For 8 crystals that contain sodium, the Debye temperature, Poisson's ratio, refractive index and mean nearest-neighbour distance were calculated with PBEsol using VASP 6.6.1. The results are collected in the following table.

| crystal | structure | elastic Debye temperature (K) | Poisson's ratio | long-wavelength refractive index | mean nearest-neighbour distance (Å) |
|---|---|---|---|---|---|
| NaHO | P2_1/m | 403.60 | 0.288 | 1.56 | 1.419 |
| Na6SO5 | P3 | 333.98 | 0.352 | 1.68 | 1.950 |
| Na2SnO3 | Cmcm | 352.89 | 0.306 | 1.80 | 2.068 |
| K3NaTe2O6 | P-3 | 266.41 | 0.245 | 1.75 | 2.147 |
| Na3LuY2S6 | C2/m | 341.91 | 0.230 | 2.33 | 2.734 |
| Na3CaLuSe4 | P-43m | 177.60 | 0.375 | 2.09 | 2.757 |
| KNa7Se4 | P-43m | 239.53 | 0.278 | 1.98 | 2.952 |
| Rb3NaBr4 | Pm-3m | 149.41 | 0.287 | 1.63 | 3.345 |

- The Debye temperature and the mean nearest-neighbour distance show a broad tendency to run in opposite directions. Crystals with a higher Debye temperature mostly have a smaller mean nearest-neighbour distance.
- A counterexample is provided by Na2SnO3 and Na6SO5. The former has the higher Debye temperature, 352.89 K as opposed to 333.98 K, but the larger mean nearest-neighbour distance, 2.068 Å as opposed to 1.950 Å.
- The mean nearest-neighbour distance ranges from 1.419 Å for NaHO to 3.345 Å for Rb3NaBr4.

These calculations do not establish that each of the crystals can be prepared, and some have so far been described only on paper.